Results for the longitudinal speed of sound, density, transverse speed of sound and Young's modulus of crystals that contain iron

Calculations with r2SCAN in the unnamed plane-wave code gave the longitudinal speed of sound, density, transverse speed of sound and Young's modulus for 14 crystals that contain iron, which are tabulated below.

<table>
<tr><th>crystal</th><th>structure</th><th>longitudinal speed of sound (km/s)</th><th>density (g/cm³)</th><th>transverse speed of sound (km/s)</th><th>Young's modulus (GPa)</th></tr>
<tr><td>FeCu3Se2S2</td><td>P-42m</td><td>3.7</td><td>4.88</td><td>2.034</td><td>52</td></tr>
<tr><td>Fe2Ni4Pt3</td><td>C2/m</td><td>4.8</td><td>13.60</td><td>2.357</td><td>203</td></tr>
<tr><td>FeCoNi4Pt3</td><td>Cm</td><td>5.0</td><td>13.80</td><td>2.594</td><td>245</td></tr>
<tr><td>FeCoRuGe</td><td>R-3m</td><td>6.0</td><td>9.59</td><td>3.079</td><td>240</td></tr>
<tr><td>FeTe2</td><td>Pnnm</td><td>5.0</td><td>8.13</td><td>3.140</td><td>189</td></tr>
<tr><td>AlIn2Fe3Co6</td><td>Immm</td><td>5.8</td><td>8.59</td><td>3.166</td><td>221</td></tr>
<tr><td>FePI</td><td>Pmn2_1</td><td>5.2</td><td>6.48</td><td>3.167</td><td>156</td></tr>
<tr><td>FeCoRuGe</td><td>P3m1</td><td>6.1</td><td>9.59</td><td>3.223</td><td>260</td></tr>
<tr><td>FeCo2Ge</td><td>Heusler</td><td>6.3</td><td>8.82</td><td>3.407</td><td>264</td></tr>
<tr><td>Mn2FeC6N6</td><td>P-31m</td><td>6.5</td><td>2.68</td><td>3.428</td><td>82</td></tr>
<tr><td>ZnFe2Co4Si</td><td>P4/nmm</td><td>6.5</td><td>8.27</td><td>3.608</td><td>276</td></tr>
<tr><td>FeSe2</td><td>Pnnm</td><td>6.0</td><td>7.20</td><td>3.765</td><td>241</td></tr>
<tr><td>FeAs2</td><td>Pnnm</td><td>6.5</td><td>7.59</td><td>4.090</td><td>297</td></tr>
<tr><td>FeS2</td><td>Pnnm</td><td>8.3</td><td>4.93</td><td>5.259</td><td>316</td></tr>
</table>

Of the crystals listed, FeS2 had the highest transverse speed of sound (5.259 km/s) and FeCu3Se2S2 the lowest (2.034 km/s). Crystals with a higher transverse speed of sound mostly showed a higher longitudinal speed of sound as well. The tendency did not hold for FePI compared with FeCoRuGe (R-3m): with a higher transverse speed of sound (3.167 km/s against 3.079 km/s), FePI had a lower longitudinal speed of sound, 5.2 km/s against 6.0 km/s. Along the series FeS2 5.259 km/s, FeSe2 3.765 km/s, FeTe2 3.140 km/s, in which one element was replaced by the next one down its group, the transverse speed of sound fell at every step.